### Table of Poisson's ratio, density and entropy at 298 K for crystals that contain strontium

For 16 crystals that contain strontium, the table reports the Poisson's ratio, density and entropy at 298 K as calculated with PET-OMAD-S in UPET 0.3.1.

```
crystal	structure	Poisson's ratio	density (g/cm³)	entropy at 298 K (J/(K·mol of atoms))
SrAl2Si2	P-3m1	0.2461	2.967	27.1
Sr2H2BrCl	P4mm	0.2613	4.073	28.4
BaSrF4	P4/mmm	0.3165	4.719	30.5
BaSr3Li4P4	C2/m	0.1999	3.415	30.9
SrWS4	I4_1/a	0.3438	4.413	35.6
SrCd2P2	P-3m1	0.2568	5.378	36.7
BaSr3Cl8	Pm-3m	0.3364	3.317	39.4
Sr2Si	Pnma	0.2048	3.526	40.0
SrLi	CsCl type	0.2404	2.153	41.5
SrCd2As2	P-3m1	0.2664	6.133	42.3
SrCaTe2	P4/mmm	0.2556	4.710	43.6
Sr3CaTe4	Pm-3m	0.2410	4.847	44.8
SrTe	rock salt	0.2406	4.956	46.0
SrSn	Cmcm	0.2493	5.109	46.4
SrCd	CsCl type	0.2459	5.322	50.5
BaSr	CsCl type	0.2687	3.376	58.8
```

SrWS4 shows the highest Poisson's ratio in the table, at 0.3438, while BaSr3Li4P4 shows the lowest Poisson's ratio, at 0.1999. The table reveals no clear link between the Poisson's ratio and the entropy at 298 K. Compare SrAl2Si2 and SrSn. Their Poisson's ratios almost agree, 0.2461 against 0.2493, but their entropies at 298 K differ clearly, 27.1 J/(K·mol of atoms) against 46.4 J/(K·mol of atoms).